# Crystals that contain germanium: minimum optical phonon frequency, longitudinal speed of sound, volume per atom and Debye temperature

Below you'll find minimum optical phonon frequency, longitudinal speed of sound, volume per atom and Debye temperature for 16 crystals that contain germanium. These are calculated values (SevenNet-l3i5, run in SevenNet).

| crystal | structure | min. optical phonon at Γ (cm⁻¹) | longitudinal speed of sound (km/s) | volume per atom (Å³) | elastic Debye temperature (K) |
|---|---|---|---|---|---|
| VCd2Ge | P4/mmm | 54 | 3.20 | 18.5 | 145 |
| Pd2Pt2GeSn | Pmmm | 64 | 3.57 | 18.4 | 181 |
| ScCdGe | P6_3mc | 86 | 3.92 | 20.5 | 215 |
| Ge9Pb | Imm2 | 37 | 3.83 | 25.4 | 220 |
| AgGeF6 | P-1 | 83 | 2.99 | 14.3 | 229 |
| VAl2Ge | P4/mmm | 113 | 5.42 | 15.0 | 290 |
| Si5Ge6Pb | Cm | 45 | 4.78 | 23.4 | 299 |
| Ru5Si4Ge | R-3m | 94 | 6.20 | 13.0 | 363 |
| Ca6GeSnO2 | P4/mmm | 55 | 5.46 | 22.1 | 367 |
| Ni3RuSi3Ge | Pm | 127 | 5.97 | 13.0 | 389 |
| MoSiGe | F222 | 92 | 5.84 | 14.6 | 396 |
| ZrHfGe2O8 | C222 | 76 | 6.33 | 12.8 | 429 |
| Ti2Ni2SiGe | Pmn2_1 | 111 | 6.17 | 13.6 | 431 |
| ZnIn2GeO6 | R-3 | 104 | 5.60 | 11.6 | 436 |
| HfGeO4 | I4_1md | 89 | 6.50 | 11.3 | 522 |
| SiGe2SnO8 | P2 | 153 | 7.84 | 9.8 | 673 |

Broadly, the crystals with a higher Debye temperature are the ones with a smaller volume per atom, though there are exceptions. Si5Ge6Pb and Pd2Pt2GeSn go against it. The Debye temperature of Si5Ge6Pb is higher than that of Pd2Pt2GeSn (299 K and 181 K), but the volume per atom of Si5Ge6Pb is larger: 23.4 Å³ compared with 18.4 Å³. The same thing happens with Ca6GeSnO2 and AgGeF6. The Debye temperature of Ca6GeSnO2 is higher than that of AgGeF6 (367 K vs. 229 K), yet its volume per atom is larger (22.1 Å³ vs. 14.3 Å³). At the top end for volume per atom is Ge9Pb with 25.4 Å³. At the bottom is SiGe2SnO8 with 9.8 Å³. Ru5Si4Ge and Ca6GeSnO2 are practically tied on Debye temperature (363 K vs. 367 K), while the volume per atom differs clearly (13.0 Å³ vs. 22.1 Å³).